### Mean nearest-neighbour distance, band gap and surface energy across films that contain lead

Below are mean nearest-neighbour distance, band gap and surface energy of 12 films that contain lead. None of the values is measured. They were computed in the unnamed plane-wave code with PBE.

```
crystal            crystal structure    film  mean nearest-neighbour distance (Å)  band gap (eV)  surface energy (J/m²)
TaPbS2(11-20)               P6_3/mmc   8.4 Å                                2.547            0.0                  1.037
Si3PbC4(11-20)                  P3m1   8.1 Å                                1.850            0.3                  0.965
YTaPb2O6(010)                   Amm2   9.3 Å                                2.061            2.5                  0.683
PbSbClO2(100)                   Cmcm   8.5 Å                                2.330            1.4                  0.509
Ge2PbC(11-20)                  P-6m2   7.9 Å                                2.126            0.0                  0.464
SnPbTe2(010)                    C2/m   6.9 Å                                3.140            0.0                  0.400
GaHg2PtPb2(11-20)               R-3m   4.7 Å                                2.757            0.0                  0.335
Pb5Se3S2(110)                   C2/m  16.4 Å                                2.870            0.9                  0.306
GePb2(100)                     I-4m2   4.7 Å                                2.972            0.0                  0.179
CdPbTeS(11-20)                   R3m   4.3 Å                                2.613            2.2                  0.078
Sn4PbTe4Se(110)                 I4mm  12.8 Å                                2.967            0.5                  0.053
K2SiPbTe4(010)                  C2/m   8.4 Å                                2.883            1.3                 -0.098
```

The mean nearest-neighbour distance and the surface energy tend to move in opposite directions. Crystals with a larger mean nearest-neighbour distance mostly have a lower surface energy. SnPbTe2(010) and CdPbTeS(11-20) form an exception. SnPbTe2(010) has a larger mean nearest-neighbour distance (3.140 Å against 2.613 Å). Its surface energy is higher all the same (0.400 J/m² against 0.078 J/m²). One more case is TaPbS2(11-20) against YTaPb2O6(010). For mean nearest-neighbour distance, TaPbS2(11-20) has 2.547 Å and YTaPb2O6(010) has 2.061 Å. For surface energy, TaPbS2(11-20) has 1.037 J/m² and YTaPb2O6(010) has 0.683 J/m². TaPbS2(11-20) thus combines the larger mean nearest-neighbour distance with the higher surface energy. The 4 crystals that contain tellurium have a mean surface energy of 0.108 J/m². The others average 0.560 J/m². The surface energy spans from -0.098 J/m² for K2SiPbTe4(010) to 1.037 J/m² for TaPbS2(11-20).